Computed work function and density of states near the Fermi level: films that contain silicon

In the table, 20 films that contain silicon are given with their work function and density of states near the Fermi level, which were obtained from PBE calculations in VASP. The calculations were done on structures that had previously been relaxed with PBEsol.

| crystal | crystal structure | film | work function (eV) | DOS within 0.2 eV of the Fermi level (states/eV per atom) |
|---|---|---|---|---|
| CoNiSiGe(001) | P2_1 | 9.0 Å | 4.60 | 0.654 |
| ZrTiSi2(010) | Pmc2_1 | 10.3 Å | 3.74 | 0.724 |
| TaSi2(0001) | P6_422 | 10.9 Å | 4.17 | 0.714 |
| NiPdSiGe(010) | Pmn2_1 | 10.9 Å | 4.56 | 0.414 |
| VReSi2Ge2(100) | – | 8 Å, Ge at the surface | 4.42 | 0.753 |
| NiSi(100) | Pmmn | 7.4 Å | 4.86 | 0.443 |
| CoRuSiGe(100) | P2_1 | 13.9 Å | 4.43 | 0.580 |
| HfSi(001) | Pnma | 10.4 Å | 4.03 | 0.626 |
| YNi2Si2(100) | I4/mmm | 7.9 Å | 4.17 | 0.668 |
| Co3Ni5Pt2Si20(11-20) | – | 9 Å, Pt at the surface | 4.85 | 0.277 |
| ZrSiGe(001) | C2/c | 6.8 Å | 3.57 | 0.716 |
| ScSi(001) | Cmcm | 10.9 Å | 3.69 | 0.541 |
| TiSi2(001) | Cmcm | 5.3 Å | 4.44 | 0.484 |
| HfSi2(001) | Cmcm | 5.5 Å | 4.32 | 0.447 |
| MoSiGe(100) | Pnma | 9.3 Å | 4.89 | 0.524 |
| Si4GeC(11-20) | P3m1 | 5.5 Å | 4.84 | 0.303 |
| CoSi2(111) | fluorite | 12.3 Å | 4.99 | 0.523 |
| NiRuSi4(100) | C2/m | 6.2 Å | 5.02 | 0.450 |
| HfNiSiGe(010) | P2_1/m | 5.5 Å | 4.37 | 0.713 |
| CoNiSi4(101) | P4/mmm | 9.2 Å | 5.01 | 0.218 |

Among the listed crystals, the density of states near the Fermi level is highest for VReSi2Ge2(100), at 0.753 states/eV per atom, and lowest for CoNiSi4(101), at 0.218 states/eV per atom. Work function and density of states near the Fermi level tend to run in opposite directions: where the work function is larger, the density of states near the Fermi level is mostly lower. VReSi2Ge2(100) and ScSi(001) go against this. Although the work function of VReSi2Ge2(100) (4.42 eV) is larger than that of ScSi(001) (3.69 eV), a higher density of states near the Fermi level is obtained for VReSi2Ge2(100): 0.753 states/eV per atom against 0.541 states/eV per atom. HfSi2(001) and HfNiSiGe(010) have nearly the same work function (4.32 eV and 4.37 eV) but clearly different density of states near the Fermi level values (0.447 states/eV per atom and 0.713 states/eV per atom).